Results for crystals of space group Pm: formation energy, density and mean nearest-neighbour distance

With r2SCAN+D3(BJ) in GPAW 26.7.0, the formation energy, density and mean nearest-neighbour distance were calculated for 12 crystals of space group Pm, and the table collects the results.

```
crystal,formation energy (eV/atom),density (g/cm³),mean nearest-neighbour distance (Å)
NbGaSe2S2,-0.804,4.73,2.3938
Ga8Te3Se3S2,-0.589,4.97,2.4533
Al8Te3Se3S2,-0.691,3.53,2.4634
TiSiP2I2,-0.449,4.11,2.4642
Ga4TeSe3,-0.607,5.12,2.4668
ZrTeS2,-1.222,4.92,2.4779
GaIn3Se4,-0.660,5.41,2.5673
Hf2Sn2Se3S5,-1.103,5.69,2.5773
AlGa2In5Te3Se5,-0.558,5.25,2.6045
Hf2TeSeS2,-1.576,6.87,2.6157
In8Te3Se3S2,-0.588,5.39,2.6587
W2Te3Se,-0.225,9.28,2.6689
```

As a tendency, crystals whose density is higher also have a larger mean nearest-neighbour distance. An exception is NbGaSe2S2: its density is higher than that of Al8Te3Se3S2 (4.73 g/cm³ against 3.53 g/cm³), yet its mean nearest-neighbour distance is smaller (2.3938 Å against 2.4634 Å).

Ga8Te3Se3S2 likewise departs from the trend. With a higher density than TiSiP2I2 (4.97 g/cm³ against 4.11 g/cm³), it has a mean nearest-neighbour distance that is smaller, 2.4533 Å against 2.4642 Å. In the table, the largest mean nearest-neighbour distance belongs to W2Te3Se (2.6689 Å) and the smallest mean nearest-neighbour distance to NbGaSe2S2 (2.3938 Å). In the series Al8Te3Se3S2 2.4634 Å, Ga8Te3Se3S2 2.4533 Å, In8Te3Se3S2 2.6587 Å, one element descends its group while the mean nearest-neighbour distance changes direction along the way.